The table below gives the Poisson's ratio, transverse speed of sound and density of states near the Fermi level for 7 crystals with the Heusler structure. All values were obtained from PBEsol calculations carried out in GPAW 26.7.0.

| crystal | Poisson's ratio | transverse speed of sound (km/s) | DOS within 0.2 eV of the Fermi level (states/eV per atom) |
|---|---|---|---|
| TaAlRu2 | 0.2704 | 3.45 | 0.04 |
| LiGa2Co | 0.2881 | 2.92 | 0.53 |
| LiMg2Pt | 0.2896 | 2.39 | 0.37 |
| Mn2FeCo | 0.3110 | 3.48 | 0.99 |
| ZrNi2Sn | 0.3564 | 2.42 | 0.58 |
| KAg2Sb | 0.3925 | 1.28 | 0.16 |
| TaFe2W | 0.3930 | 2.05 | 0.88 |

Of all entries, the Poisson's ratio is highest for TaFe2W, at 0.3930, and lowest for TaAlRu2, at 0.2704. For the majority of entries, a crystal whose Poisson's ratio is higher than that of another has a lower transverse speed of sound. Comparing Mn2FeCo and LiGa2Co shows a deviation from this behaviour, since Mn2FeCo combines a higher Poisson's ratio (0.3110 against 0.2881) with a transverse speed of sound that is higher (3.48 km/s against 2.92 km/s).